This table lists the maximum atomic spin moment, density and mean nearest-neighbour distance of 9 crystals that contain hafnium. The values were calculated with PBEsol in VASP 6.6.1.

```
crystal              max. spin moment of an atom (μB)  density (g/cm³)  mean nearest-neighbour distance (Å)
HfCoNiRu (F-43m)                                 1.77            12.08                                2.608
Hf2CoPt3Si4 (P-4m2)                              0.40            12.36                                2.436
BaEuHf2O6 (P4/mmm)                               6.66             8.81                                2.228
Hf5TiCr2N8 (I4/mmm)                              2.50            11.33                                2.135
HfCr3N4 (Pm-3m)                                  2.56             8.50                                2.121
HfMnO3 (R3c)                                     4.41             7.94                                2.046
HfTi2MoO8 (Cmmm)                                 1.29             6.24                                1.979
Hf2TiRuO8 (P2)                                   1.40             7.90                                1.958
HfTi2VO8 (Cm)                                    0.90             5.08                                1.857
```

The highest density in the table belongs to Hf2CoPt3Si4 (12.36 g/cm³). The lowest density belongs to HfTi2VO8 (5.08 g/cm³). Crystals with a larger mean nearest-neighbour distance tend to have a higher density as well. This is a general trend and not a strict rule. One exception can be seen when HfCoNiRu is compared with Hf2CoPt3Si4. HfCoNiRu has the larger mean nearest-neighbour distance, 2.608 Å against 2.436 Å. But its density is lower, 12.08 g/cm³ against 12.36 g/cm³.